Band gaps of crystals that contain cadmium

Using VASP with mTASK, we obtained the band gaps of 9 crystals that contain cadmium, listed below. Before the calculations, the structures were relaxed using r2SCAN. We list the mean atomic mass for reference. It follows from the formula.

| crystal | structure | mean atomic mass (u) | band gap (eV) |
|---|---|---|---|
| Cd3HgS4 | P3m1 | 83 | 1.86 |
| ZnCd2O3 | Cmc2_1 | 56 | 1.21 |
| CdGeAs2 | I-42d | 84 | 0.56 |
| ZnCd5O6 | P31m | 60 | 1.12 |
| CdSnP2 | P-4m2 | 73 | 0.97 |
| Zn3CdS4 | P-43m | 55 | 3.67 |
| Zn2CdO3 | Cmc2_1 | 49 | 1.54 |
| CdO | wurtzite | 64 | 1.10 |
| CdPbP2 | P-4m2 | 95 | 0.00 |

Among these crystals, Zn3CdS4 has the largest band gap (3.67 eV) and CdPbP2 the smallest (0.00 eV). Crystals with a higher mean atomic mass tend to have a smaller band gap. Cd3HgS4 and ZnCd5O6 go against this trend: Cd3HgS4 has the higher mean atomic mass of the two (83 u against 60 u), yet its band gap is larger (1.86 eV against 1.12 eV). On average, the band gap is 1.89 eV for the 4 crystals that contain zinc and 0.90 eV for the others.